Listed are 6 crystals that contain nitrogen with their minimum direct gaps, as calculated with HSE06@PBE in GPAW. Structures had previously been relaxed with PBE. Mean atomic mass is fixed by the formula and needs no calculation.

```
crystal,minimum direct gap (eV),mean atomic mass (u)
Al2GaN3 (P-3m1),3.941,27.62
Al2InBN4 (Cm),2.853,29.45
SiGe5N8 (I-4),3.493,35.95
Ga4N3F3 (C2),2.356,37.79
SrCaNCl (R3m),3.412,44.29
In2BN3 (Cmc2_1),2.092,47.08
```

Minimum direct gap and mean atomic mass tend to move in opposite directions, a larger minimum direct gap mostly going with a lower mean atomic mass. Although the minimum direct gap of SiGe5N8 is larger than that of Al2InBN4 (3.493 eV against 2.853 eV), its mean atomic mass is higher (35.95 u against 29.45 u). In2BN3 has the smallest minimum direct gap (2.092 eV), and Al2GaN3 the largest (3.941 eV).